The table gives formation energy, band gap and mean nearest-neighbour distance of 6 crystals of space group P-43m that contain oxygen. These are calculated values, obtained with PBE in GPAW. Mean atomic mass comes from the chemical formula, not from the calculations.

```
crystal  formation energy (eV/atom)  mean atomic mass (u)  band gap (eV)  mean nearest-neighbour distance (Å)
Ca3ZnO4                     -2.3776                    31            2.4                                 2.13
ZnCd3O4                     -1.0839                    58            0.0                                 2.09
K5Na3O4                     -1.0153                    27            1.6                                 2.67
K7NaO4                      -1.0078                    30            1.7                                 2.74
Zr4H7O                      -0.8974                    32            0.0                                 2.10
Hf4H7O                      -0.7839                    61            0.0                                 2.07
```

Sorting by mean nearest-neighbour distance roughly reverses the order by mean atomic mass. A larger mean nearest-neighbour distance mostly means a lower mean atomic mass. The trend fails for K7NaO4 and K5Na3O4. Of the two, K7NaO4 has the larger mean nearest-neighbour distance, at 2.74 Å against 2.67 Å. Yet its mean atomic mass of 30 u is higher than the 27 u of K5Na3O4. Compare ZnCd3O4 and Zr4H7O. Mean nearest-neighbour distance: 2.09 Å and 2.10 Å, almost equal. Mean atomic mass: 58 u and 32 u, clearly apart.